Results for crystals that contain hafnium: band gap and mean nearest-neighbour distance

The following table covers 7 crystals that contain hafnium. It shows their calculated band gap and mean nearest-neighbour distance, obtained with MS1 in VASP 6.6.1. Calculations of this kind do not show whether all of these crystals can be made. Some of them exist only on paper.

| crystal | structure | band gap (eV) | mean nearest-neighbour distance (Å) |
|---|---|---|---|
| Ba2HfTiO6 | P4/mmm | 2.273 | 2.1845 |
| Ba4ZrHfTi2O12 | I4/mmm | 2.273 | 2.1837 |
| Hf3GeO8 | Pmmm | 2.021 | 2.0147 |
| Zr2HfGeS8 | C222 | 0.947 | 2.4547 |
| Hf3Ga2 | P4/mbm | 0.000 | 2.6749 |
| Hf3C2 | P4/mbm | 0.000 | 2.3557 |
| Hf3B2 | P4/mbm | 0.000 | 2.2647 |

Of all the crystals here, Hf3Ga2 has the largest mean nearest-neighbour distance, with 2.6749 Å. The smallest mean nearest-neighbour distance is found for Hf3GeO8, with 2.0147 Å. For most crystals here, the mean nearest-neighbour distance and the band gap change in opposite directions. A larger mean nearest-neighbour distance usually comes with a smaller band gap. The tendency does not hold everywhere. Take Zr2HfGeS8 and Hf3B2. The mean nearest-neighbour distance of Zr2HfGeS8 is 2.4547 Å and that of Hf3B2 is 2.2647 Å, so Zr2HfGeS8 has the larger mean nearest-neighbour distance. Even so, the band gap of Zr2HfGeS8 is larger than that of Hf3B2, 0.947 eV compared with 0.000 eV.